## Films with (11-20) faces that contain silver: mean nearest-neighbour distance and work function

The following 9 films with (11-20) faces that contain silver were calculated with PBE in VASP, and the table gives their mean nearest-neighbour distance and work function.

```
crystal          crystal structure                    film  mean nearest-neighbour distance (Å)  work function (eV)
In2Ag3(11-20)                    –  7 Å, In at the surface                               2.9346               4.091
AgSbTe2(11-20)                R-3m                   6.5 Å                               2.9224               4.598
InAg2(11-20)                  R-3m                   6.3 Å                               2.8786               4.155
Ag(11-20)                      hcp                   7.3 Å                               2.8357               4.276
Al2Ag3Sn(11-20)                  –  9 Å, Sn at the surface                               2.7572               4.006
AgSnSe2(11-20)                R-3m                   6.1 Å                               2.6996               4.656
Cu2Ag3(11-20)                    –  7 Å, Cu at the surface                               2.5804               4.422
NiAg(11-20)                WC type                   6.8 Å                               2.5010               4.325
AlCoAg(11-20)                 P3m1                   7.0 Å                               2.4777               4.265
```

AgSnSe2(11-20) has the largest work function in this set (4.656 eV). The smallest value is that of Al2Ag3Sn(11-20) (4.006 eV). In these data the work function is not a useful indicator of the mean nearest-neighbour distance.